Calculated minimum direct gaps of crystals that contain iodine

For 9 crystals that contain iodine I computed the minimum direct gaps with r2SCAN in GPAW. The table gives the results. All structures come from an earlier relaxation with PBE. I list the mean atomic mass for reference. It comes from the formula, not from the calculations.

```
crystal	structure	mean atomic mass (u)	minimum direct gap (eV)
CsPbI2Cl	Pmmm	125.87	2.793
K2Au2I3Cl3	Fmm2	95.92	0.588
Na2Pb2I3Cl3	P-4m2	94.74	2.558
CsGeI2Br	Pmmm	107.85	2.065
Cu5AgI6	Pm	98.92	1.492
NaIO4	I4_1/a	35.65	2.753
Rb2Au2I3Cl3	Fmm2	105.19	0.607
Cs2SnPbI6	P4/mmm	135.31	1.029
K2Au2I3Br3	Fmm2	109.25	0.604
```

In this table I see no clear relation between the mean atomic mass and the minimum direct gap.